Table of minimum direct gap, electron affinity and ionisation energy for films with (11-20) faces

The table below gives the minimum direct gap, electron affinity and ionisation energy of 9 films with (11-20) faces, calculated with PBEsol in Quantum ESPRESSO.

```
crystal	crystal structure	film	minimum direct gap (eV)	electron affinity (eV)	ionisation energy (eV)
Y2ScInN4(11-20)	R-3m	5.0 Å	0.3	3.065	3.37
ScAlTeC(11-20)	R3m	11.4 Å	0.7	3.852	4.40
KNaZn2P2(11-20)	–	8 Å, Na at the surface	1.5	3.165	4.66
SiGe(11-20)	P3m1	5.9 Å, H-capped	1.4	3.267	4.69
Ga5In3Sb2N10(11-20)	–	8 Å, Sb at the surface	1.3	3.683	5.03
LiGaO2(11-20)	R-3m	7.3 Å	2.5	3.368	5.84
MgZnSe2(11-20)	R3m	8.2 Å	2.3	3.718	5.98
Li2Ga2SeS3(11-20)	–	8 Å, Se at the surface	1.9	4.068	6.01
AlGaO3(11-20)	R3m	9.2 Å	2.4	4.528	6.81
```

Crystals with a larger minimum direct gap tend, on the whole, to have a higher ionisation energy as well. This does not hold for KNaZn2P2(11-20) and Ga5In3Sb2N10(11-20). The minimum direct gap of KNaZn2P2(11-20) is larger, at 1.5 eV against 1.3 eV, but its ionisation energy is lower, at 4.66 eV against 5.03 eV. Taking separately the 4 crystals that contain gallium, I find a mean minimum direct gap of 2.0 eV, compared with 1.2 eV for the other crystals.